# A table of computed band gap, effective hole mass and effective electron mass for crystals that contain boron

The table lists 6 crystals that contain boron with their band gap, effective hole mass and effective electron mass. We calculated these values with optB86b-vdW, using VASP 6.6.1. Before computing these properties, we relaxed each structure with rev-vdW-DF2. The mean atomic mass is not a computed result. It follows directly from the chemical formula.

```
crystal,mean atomic mass (u),band gap (eV),hole mass (mₑ),electron mass (mₑ)
AlBN2 (Pmm2),16.5,2.675,1.681,0.485
AlBP2 (Pmm2),24.9,0.512,0.522,0.435
B6PN5 (R32),13.8,1.918,0.483,0.760
AlBAs2 (Pmm2),46.9,0.387,0.468,0.409
B6AsN5 (R32),17.5,1.653,0.442,0.754
B6SbN5 (R32),21.4,0.971,0.351,0.751
```

B6PN5 has the largest effective electron mass in the table, at 0.760 mₑ. AlBAs2 has the smallest, at 0.409 mₑ. In most cases, the crystals with a higher mean atomic mass have a smaller effective electron mass. An exception appears for B6AsN5 and AlBN2. Their mean atomic masses are 17.5 u and 16.5 u, so the mean atomic mass of B6AsN5 is higher. Their effective electron masses are 0.754 mₑ and 0.485 mₑ, so the effective electron mass of B6AsN5 is larger. We separate the 3 crystals that contain aluminium from the rest. Their mean effective electron mass is 0.443 mₑ, against 0.755 mₑ for the others.